## Computed band gaps for crystals that contain oxygen

This entry records the band gaps of 9 crystals that contain oxygen. The values came from LDA calculations run in FLEUR. The crystal structures had been relaxed with rVV10 before these calculations. The mean atomic mass was added from the formula and did not come from the calculations.

| crystal | mean atomic mass (u) | band gap (eV) |
|---|---|---|
| PbO (Pbcm) | 111.60 | 1.833 |
| PbO (Pmn2_1) | 111.60 | 1.628 |
| SrSnO2 (P4mm) | 59.58 | 1.242 |
| SnPbO3 (P4mm) | 74.78 | 0.621 |
| Pb2SO (P-4m2) | 115.61 | 0.179 |
| Pb2TeO (P-4m2) | 139.50 | 0.000 |
| CdO (rock salt) | 64.20 | 0.000 |
| CuO (P4/nmm) | 39.77 | 0.000 |
| Pb2SeO (P-4m2) | 127.34 | 0.000 |

In this table, knowing the mean atomic mass of a crystal said little about its band gap.

With LDA, calculated band gaps usually came out smaller than measured values.